Results for crystals that contain tantalum: Poisson's ratio and volume per atom

We calculate the Poisson's ratio and volume per atom of 10 crystals that contain tantalum with PET-OMAD-S, using UPET 0.3.1, and collect the results in the table below.

```
crystal,structure,Poisson's ratio,volume per atom (Å³)
TaSb2,C2/m,0.2264,22.1
Cs3TaO8,I-42m,0.3361,18.4
YTaGa3Ag3,P-4m2,0.3183,17.8
TaNbSi2,R-3m,0.3541,16.6
TaW2Mo,F-43m,0.3333,16.0
TaP2,C2/m,0.2398,15.6
TiTa2N,P4/nmm,0.3450,13.8
TaSi3C4,Cm,0.2653,10.6
Ti2Ta4WC7,Cm,0.2642,10.6
TaMo2B6,R-3m,0.2488,8.8
```

In this table the volume per atom and the Poisson's ratio show no clear relation.